### A table of effective electron mass, effective hole mass and band gap for crystals that contain zinc

Using SIESTA with AM05, the effective electron mass, effective hole mass and band gap of 9 crystals that contain zinc were calculated, and they are listed in the following table. All structures used here had first been relaxed with PBEsol. The mean atomic mass is taken from the formula, so it is not an output of the calculations.

```
crystal	mean atomic mass (u)	electron mass (mₑ)	hole mass (mₑ)	band gap (eV)
ZnCdHgTe3 (Imm2)	126.9	0.04	0.100	0.454
Zn4TeSe2S (P3m1)	72.4	0.12	0.299	0.491
Zn5Te2Se2S (R3m)	77.2	0.11	0.258	0.615
Zn7CdO8 (Amm2)	43.6	0.12	0.355	0.632
Zn3CdSn2O8 (Pm)	48.1	0.16	1.218	0.744
ZnCdHgS3 (Imm2)	79.1	0.10	0.244	0.885
MgZn7O8 (Amm2)	38.1	0.18	0.543	1.135
MgZn3O4 (P3m1)	35.6	0.22	0.801	1.290
Zn2SeS (P3m1)	60.4	0.14	0.367	1.750
```

Zn2SeS has the largest band gap in the table, 1.750 eV, and ZnCdHgTe3 has the smallest, 0.454 eV. The effective electron mass and the band gap tend to rise together: a larger effective electron mass usually goes with a larger band gap. Zn4TeSe2S and ZnCdHgS3 break the pattern. The effective electron mass is 0.12 mₑ for Zn4TeSe2S and 0.10 mₑ for ZnCdHgS3, yet the band gap of Zn4TeSe2S, 0.491 eV, is smaller than the 0.885 eV of ZnCdHgS3.

The band gaps here come from AM05, which usually gives smaller values than measurements.